## Crystals of space group P-4m2 that contain oxygen: mean nearest-neighbour distance and density

We calculated the mean nearest-neighbour distance and density of 10 crystals of space group P-4m2 that contain oxygen with SevenNet-l3i5+D3(BJ). The runs were done in SevenNet. The table shows the results. Mean atomic mass is fixed by the formula. It is not an output of the calculations.

| crystal | mean nearest-neighbour distance (Å) | mean atomic mass (u) | density (g/cm³) |
|---|---|---|---|
| NbAlO4 | 1.913 | 30.65 | 5.10 |
| TaAlO4 | 1.915 | 45.32 | 7.64 |
| Al2CO | 1.928 | 20.49 | 3.02 |
| ScTaO4 | 2.023 | 48.32 | 7.64 |
| ScNbO4 | 2.025 | 33.64 | 5.25 |
| HfSnO4 | 2.043 | 60.20 | 8.74 |
| MgCdO2 | 2.047 | 42.18 | 4.94 |
| Zr3HfO8 | 2.086 | 48.35 | 7.06 |
| YNbO4 | 2.131 | 40.97 | 5.92 |
| KNa3Ta2Nb2O12 | 2.134 | 42.39 | 5.54 |

The density ranges from 3.02 g/cm³ for Al2CO to 8.74 g/cm³ for HfSnO4. Crystals with a higher mean atomic mass mostly have a higher density. Compare MgCdO2 and ScNbO4. MgCdO2 has a higher mean atomic mass, 42.18 u against 33.64 u. Yet its density is lower, 4.94 g/cm³ against 5.25 g/cm³. The atoms of MgCdO2 are heavier than those of ScNbO4. They also take more room, with 14.169 Å³ per atom against 10.639 Å³. That makes MgCdO2 the less dense of the two.